Crystals that contain gallium, calculated band gaps

This record gives calculated band gaps for 9 crystals that contain gallium. The calculations were run in GPAW with HSE06@PBE. Structural relaxation had been done separately, with PBEsol. The mean atomic mass listed was obtained from the formula of each crystal.

```
crystal            band gap (eV)  mean atomic mass (u)
Al2Ga3InN6 (P31m)            3.3                 38.50
GaAlP2 (Pmc2_1)              2.1                 39.66
YGaN2 (R-3m)                 2.7                 46.66
Ga3P2N (I-4m2)               1.1                 47.52
GaIn2Sb3N6 (Cm)              1.5                 62.39
Al2Ga3As5 (Imm2)             1.8                 63.77
Al2Ga3In3As8 (Pm)            1.0                 75.44
GaInAg2Se4 (I-4)             1.0                 89.52
GaSb (wurtzite)              0.7                 95.74
```

In most cases, the crystals with the larger band gap showed the lower mean atomic mass. Against the tendency, Al2Ga3As5 shows a larger band gap than Ga3P2N (1.8 eV vs. 1.1 eV), while its mean atomic mass is higher (63.77 u vs. 47.52 u).